### Surface energy, minimum direct gap and electron affinity of films that contain sodium

The 6 films that contain sodium in the table are listed with their surface energy, minimum direct gap and electron affinity. These were obtained from calculations with r2SCAN+rVV10 in the unnamed code.

| crystal | crystal structure | film | surface energy (J/m²) | minimum direct gap (eV) | electron affinity (eV) |
|---|---|---|---|---|---|
| NaMgF3(001) | Pnma | 10.7 Å | 0.9 | 6.83 | 1.599 |
| NaCoO2(11-20) | R-3m | 7.2 Å | 2.3 | 0.46 | 3.260 |
| NaGe2N3(110) | Cmc2_1 | 15.1 Å | 1.4 | 2.86 | 2.243 |
| Na3LiAgBr2Cl3(100) | Imm2 | 7.9 Å | 0.4 | 3.08 | 2.901 |
| NaBiO3(11-20) | R-3 | 11.2 Å | 1.2 | 1.32 | 5.944 |
| Na2GaCoO4(010) | C2/m | 5.9 Å | 1.9 | 0.84 | 3.263 |

The minimum direct gap tends to fall as the electron affinity rises. An exception: NaBiO3(11-20), with a larger electron affinity than NaCoO2(11-20) (5.944 eV against 3.260 eV), has a minimum direct gap of 1.32 eV, which is larger than the 0.46 eV of NaCoO2(11-20). Of the crystals in the table, 3 contain oxygen. Their mean electron affinity is 4.156 eV, against 2.248 eV for the remaining ones. In the table, NaBiO3(11-20) has the largest electron affinity, at 5.944 eV, and NaMgF3(001) has the smallest electron affinity, at 1.599 eV.